The table below lists surface energy and mean nearest-neighbour distance for 9 films with (010) faces. All values were calculated with PET-OMat-S in UPET.

| crystal | crystal structure | film | surface energy (J/m²) | mean nearest-neighbour distance (Å) |
|---|---|---|---|---|
| ScAlN2(010) | Pna2_1 | 3.4 Å | 1.51 | 1.86 |
| SnSiO4(010) | Cmmm | 9.7 Å | 1.16 | 1.86 |
| Hf2Ta3C5(010) | Immm | 4.5 Å | 1.58 | 2.18 |
| GaInS3(010) | Cm | 3.8 Å | 0.26 | 2.25 |
| CoNiSi2(010) | Pmn2_1 | 5.2 Å | 2.32 | 2.29 |
| Pd2SiGe(010) | Pmc2_1 | 12.3 Å | 1.29 | 2.46 |
| HfVSi4(010) | Amm2 | 7.1 Å | 1.68 | 2.49 |
| Al5Cu3Ir(010) | Imm2 | 6.5 Å | 1.12 | 2.53 |
| Sr4In2PN(010) | Amm2 | 9.8 Å | 0.49 | 2.76 |

CoNiSi2(010) has the highest surface energy in the table, at 2.32 J/m². GaInS3(010) has the lowest, at 0.26 J/m². Sorting by mean nearest-neighbour distance doesn't bring the surface energy into any clear order. 4 crystals in the table contain silicon. Their mean surface energy is 1.61 J/m², against 0.99 J/m² for the others.